### Calculated maximum gap near the Fermi level and substitution energy of zinc-doped crystals

This table holds calculated values for 16 zinc-doped crystals. It gives their maximum gap near the Fermi level and substitution energy. PBEsol in Quantum ESPRESSO was used.

<table>
<tr><th>crystal</th><th>crystal structure</th><th>defect</th><th>max. gap near the Fermi level (eV)</th><th>substitution energy (eV)</th></tr>
<tr><td>Sc2Al2InN5</td><td>R3m</td><td>Zn-doped, cell of 40 atoms</td><td>0.82</td><td>0.6</td></tr>
<tr><td>Li2TaNbO6</td><td>R3</td><td>Zn-doped, cell of 40 atoms</td><td>3.18</td><td>3.0</td></tr>
<tr><td>LiNbO3</td><td>R3c</td><td>Zn-doped, cell of 40 atoms</td><td>2.85</td><td>11.0</td></tr>
<tr><td>Al3Ga2AsP4</td><td>R3m</td><td>Zn-doped, cell of 30 atoms</td><td>1.28</td><td>1.3</td></tr>
<tr><td>LiNbS3</td><td>R-3</td><td>Zn-doped, cell of 30 atoms</td><td>0.59</td><td>1.3</td></tr>
<tr><td>Al2GaAsP2</td><td>P3m1</td><td>Zn-doped, cell of 24 atoms</td><td>1.08</td><td>1.2</td></tr>
<tr><td>Sc3Ga2InN6</td><td>Cm</td><td>Zn-doped, cell of 24 atoms</td><td>1.39</td><td>1.7</td></tr>
<tr><td>AlGa2P3</td><td>P3m1</td><td>Zn-doped, cell of 24 atoms</td><td>1.34</td><td>1.0</td></tr>
<tr><td>GaInCu2O4</td><td>P-3m1</td><td>Zn-doped, cell of 32 atoms</td><td>0.78</td><td>0.7</td></tr>
<tr><td>Mg2SiSnN4</td><td>I-4</td><td>Zn-doped, cell of 32 atoms</td><td>1.98</td><td>1.4</td></tr>
<tr><td>Sc3Al2N5</td><td>R-3m</td><td>Zn-doped, cell of 40 atoms</td><td>0.58</td><td>4.0</td></tr>
<tr><td>Ga2InN3</td><td>P6_3mc</td><td>Zn-doped, cell of 36 atoms</td><td>0.58</td><td>0.7</td></tr>
<tr><td>Mg3Te2Se</td><td>Imm2</td><td>Zn-doped, cell of 30 atoms</td><td>1.98</td><td>1.0</td></tr>
<tr><td>MgCd5TeSe5</td><td>Cm</td><td>Zn-doped, cell of 36 atoms</td><td>0.53</td><td>-0.1</td></tr>
<tr><td>Li2O</td><td>antifluorite</td><td>Zn-doped, cell of 24 atoms</td><td>3.61</td><td>4.1</td></tr>
<tr><td>LiH2N</td><td>I-4</td><td>Zn-doped, cell of 32 atoms</td><td>2.63</td><td>2.5</td></tr>
</table>

The maximum gap near the Fermi level is largest for Zn-doped Li2O (3.61 eV) and smallest for Zn-doped MgCd5TeSe5 (0.53 eV). The maximum gap near the Fermi level and the substitution energy tend to rise together. A larger maximum gap near the Fermi level mostly goes with a higher substitution energy. Zn-doped Mg3Te2Se is an exception. Its maximum gap near the Fermi level is larger than that of Zn-doped Sc3Al2N5 (1.98 eV against 0.58 eV). But its substitution energy is lower: 1.0 eV against 4.0 eV. Mean maximum gap near the Fermi level of the 5 crystals that contain lithium: 2.57 eV. Mean maximum gap near the Fermi level of the others: 1.12 eV. All defects are neutral. Atoms are exchanged with the pure elements.